**Crystals that contain indium compared by formation energy, volume per atom and density**

The table lists the formation energy, volume per atom and density of 12 crystals that contain indium, calculated with PBEsol in VASP. The calculations do not produce the mean atomic mass. It follows from the formula.

```
crystal     structure  formation energy (eV/atom)  volume per atom (Å³)  mean atomic mass (u)  density (g/cm³)
InAuSn2         P-6m2                       −0.07                 25.40                   137             8.98
AlIn3As2P2        R3m                       −0.24                 25.44                    73             4.76
ScAl3In2N6       P31m                       −0.96                 12.68                    37             4.80
InCoAgAu        I-4m2                        0.12                 16.03                   120            12.39
SrInSn       P6_3/mmc                       −0.55                 30.37                   107             5.85
InAuO          P4/mmm                        0.01                 17.10                   109            10.61
In9Pb              C2                        0.00                 26.18                   124             7.87
Li2InSbSe4      I-4m2                       −0.71                 21.71                    71             5.42
Mg10InPb        P-62m                       −0.04                 22.88                    47             3.42
YSc2InN4       P4/mmm                       −1.39                 12.42                    44             5.85
ScInO3             R3                       −2.56                 12.88                    42             5.36
InAs             Cmcm                       −0.06                 23.22                    95             6.79
```

The density ranges from 3.42 g/cm³ for Mg10InPb to 12.39 g/cm³ for InCoAgAu. Crystals with a higher mean atomic mass mostly have a higher density as well. AlIn3As2P2 runs against this tendency: its mean atomic mass is higher than that of YSc2InN4 (73 u against 44 u), yet its density is lower (4.76 g/cm³ against 5.85 g/cm³). Why is AlIn3As2P2 less dense than YSc2InN4 even though its atoms are heavier? Its atoms take up more room, 25.44 Å³ per atom against 12.42 Å³, and this explains the result.